# Table of mean nearest-neighbour distance and work function for films that contain iridium

The table lists mean nearest-neighbour distance and work function for 18 films that contain iridium, calculated with LDA in VASP.

| crystal | crystal structure | film | mean nearest-neighbour distance (Å) | work function (eV) |
|---|---|---|---|---|
| NiIrRu2(110) | – | 8 Å, Ni at the surface | 2.49 | 5.196 |
| PtIrGe2(100) | Pmn2_1 | 5.5 Å | 2.43 | 5.014 |
| PtIr(10-10) | R-3m | 6.3 Å | 2.61 | 5.886 |
| VIrO4(100) | Cmmm | 6.3 Å | 1.86 | 6.360 |
| IrSbS(100) | Pmn2_1 | 9.6 Å | 2.37 | 5.287 |
| IrRu2Ge(110) | – | 8 Å, Ge at the surface | 2.65 | 4.799 |
| Ti2IrRu(110) | – | 9 Å, Ir at the surface | 2.57 | 4.805 |
| PtIrSi2(100) | Pmn2_1 | 5.3 Å | 2.35 | 5.121 |
| InIrBi(110) | half-Heusler | 6.8 Å | 2.72 | 4.587 |
| In2CuIrSn2(11-20) | R-3m | 4.5 Å | 2.65 | 4.576 |
| IrRu(110) | – | 8 Å, Ir at the surface | 2.57 | 5.628 |
| NiIr2Si6(100) | Immm | 5.9 Å | 2.33 | 5.091 |
| IrMo(11-20) | WC type | 4.1 Å | 2.55 | 5.096 |
| NiPt2IrSi4(100) | – | 7 Å, Ni at the surface | 2.29 | 4.965 |
| AgIrRu2(110) | – | 8 Å, Ag at the surface | 2.61 | 5.226 |
| CoIr(11-20) | R-3m | 5.2 Å | 2.43 | 5.199 |
| Pt2IrRuSi4(100) | – | 7 Å, Ru at the surface | 2.33 | 5.026 |
| Ba2IrO4(001) | – | 13 Å, Ba at the surface | 2.19 | 2.364 |

VIrO4(100) shows the largest work function here (6.360 eV), while Ba2IrO4(001) shows the smallest (2.364 eV). In this set, the mean nearest-neighbour distance does not follow the work function in any clear way.